Using vdW-DF-cx in SIESTA 5.4.2, lattice parameter a, density and Poisson's ratio were calculated for 9 crystals of space group Fm-3m, and the table gives the results.

```
crystal	a (Å)	density (g/cm³)	Poisson's ratio
BaSrNb2O6	8.128	6.27	0.2771
BaNb2PbO6	8.152	7.68	0.3262
Rb2NaYF6	8.934	3.70	0.2454
LaSc3	7.496	4.32	0.3320
Cs2NaYF6	9.090	4.35	0.2468
Cd6Mo	8.381	8.69	0.2995
BaCaNb2O6	8.095	5.75	0.2914
Zn6Mo	7.557	7.51	0.3024
CaSiF6	7.933	2.42	0.3232
```

- Looking at the Poisson's ratio alone, the range runs from 0.2454 for Rb2NaYF6 to 0.3320 for LaSc3.
- As a rule, a larger lattice parameter a goes with a lower Poisson's ratio in this table.
- BaNb2PbO6 runs against this: its lattice parameter a is larger than that of BaCaNb2O6 (8.152 Å against 8.095 Å), yet its Poisson's ratio, 0.3262, is higher than the 0.2914 of BaCaNb2O6.
- The 3 crystals that contain fluorine have a mean Poisson's ratio of 0.2718, the others one of 0.3048.